**Calculated density and mean nearest-neighbour distance for crystals that contain titanium**

The density and mean nearest-neighbour distance shown here were obtained from PET-MAD-S 1.6 calculations in UPET for 10 crystals that contain titanium. The mean atomic mass in the table was not a result of the calculations but followed directly from the formula of each crystal.

| crystal | mean atomic mass (u) | density (g/cm³) | mean nearest-neighbour distance (Å) |
|---|---|---|---|
| Ti2Pd (I4/mmm) | 67 | 7.01 | 2.7321 |
| Zr2HfTiO8 (P-42m) | 45 | 6.85 | 1.9953 |
| Zr2Ti2NbN5 (C2/m) | 44 | 6.74 | 2.1464 |
| Ti5TlSe8 (C2/m) | 77 | 5.88 | 2.6162 |
| TiPbS3 (cubic perovskite) | 70 | 5.41 | 2.5766 |
| ZrTiVSi3 (Amm2) | 46 | 4.88 | 2.6243 |
| BaTi2PbS6 (P4/mmm) | 63 | 4.78 | 2.5848 |
| TiWO5 (I4mm) | 45 | 4.30 | 1.8421 |
| TiAl2N3 (Cmcm) | 24 | 3.86 | 1.9276 |
| Ti3SnO8 (P3m1) | 33 | 2.14 | 1.8050 |

When the crystals were compared, those with a higher mean atomic mass mostly also had a larger mean nearest-neighbour distance. An exception to this was TiPbS3: its mean atomic mass (70 u) was higher than that of ZrTiVSi3 (46 u), but its mean nearest-neighbour distance (2.5766 Å) was smaller than that of ZrTiVSi3 (2.6243 Å).